Calculated formation energy, bulk modulus and Young's modulus of crystals that contain boron

For 10 crystals that contain boron, we calculated the formation energy, bulk modulus and Young's modulus with PET-MAD-S 1.6 in UPET, and the results are collected in the table below.

```
crystal             formation energy (eV/atom)  bulk modulus (GPa)  Young's modulus (GPa)
Al2GaBSb4 (P3m1)                         0.027                57.1                     85
Al3B5As4N4 (Cm)                         -0.288                73.8                     90
Al3B2Sb3As2 (R3m)                        0.056                68.5                    101
AlBSbAs (P1)                             0.054                74.8                    123
AlAuRu3B7 (Pm)                          -0.037               125.8                    142
GaIn2B3P3N3 (P31m)                      -0.346               144.9                    191
GaBP2 (Pmc2_1)                          -0.322               114.9                    206
Al2InB3N6 (P31m)                        -0.720               235.7                    215
MgAl3B8 (Pmmm)                          -0.119               179.6                    305
MoB2 (P6_3/mmc)                         -0.460               248.6                    472
```

- The formation energy ranges from -0.720 eV/atom for Al2InB3N6 to 0.056 eV/atom for Al3B2Sb3As2.
- With few exceptions, the formation energy is lower where the bulk modulus is higher.
- Exceptions do occur. AlAuRu3B7 has a higher bulk modulus than Al3B5As4N4 (125.8 GPa against 73.8 GPa), yet its formation energy is higher (-0.037 eV/atom against -0.288 eV/atom).
- In MgAl3B8 and GaBP2 we find one more exception: MgAl3B8 has the higher bulk modulus (179.6 GPa vs. 114.9 GPa), while its formation energy is higher (-0.119 eV/atom vs. -0.322 eV/atom).